## Point defects in crystals that contain silicon: maximum shift of a host atom and outward shift of the neighbours

This entry gives maximum shift of a host atom and outward shift of the neighbours for 9 point defects in crystals that contain silicon. The values come from SevenNet-0+D3(BJ) calculations in SevenNet 0.13.0.

| crystal | crystal structure | defect | max. shift of a host atom (Å) | mean outward shift of neighbours (Å) |
|---|---|---|---|---|
| CrSiTe3 | – | Si-on-Cr antisite, sheet, cell of 30 atoms | 0.015 | 0.01 |
| Lu2Si2O7 | P4_12_12 | O vacancy (site 2 of 4), cell of 43 atoms | 0.362 | -0.33 |
| SiGe | Cm | Ge-on-Si antisite (next to 3 Ge and 1 Si), −2% biaxial strain in the (11-20) plane, cell of 32 atoms | 0.037 | 0.03 |
| La2Si3O9 | P6_3/m | O vacancy (2-fold site), cell of 27 atoms | 0.359 | -0.26 |
| SiC | P6_3mc | C vacancy (site 1 of 3), cell of 47 atoms | 0.024 | 0.00 |
| Si3N4 | I-43d | Si vacancy, cell of 27 atoms | 0.124 | 0.12 |
| Si2N2O | Cmc2_1 | N vacancy, cell of 29 atoms | 0.195 | -0.18 |
| SnSiO4 | Cmmm | Sn vacancy, +1.5% biaxial strain in the (001) plane, cell of 23 atoms | 0.377 | 0.11 |
| SiSn7 | P-43m | Sn-on-Si antisite, cell of 32 atoms | 0.213 | 0.21 |

Outward shift of the neighbours says little about maximum shift of a host atom in this set. No clear pattern shows. For outward shift of the neighbours, the top value is 0.21 Å, for the Sn-on-Si antisite in SiSn7. The bottom value is -0.33 Å, for the O vacancy in Lu2Si2O7.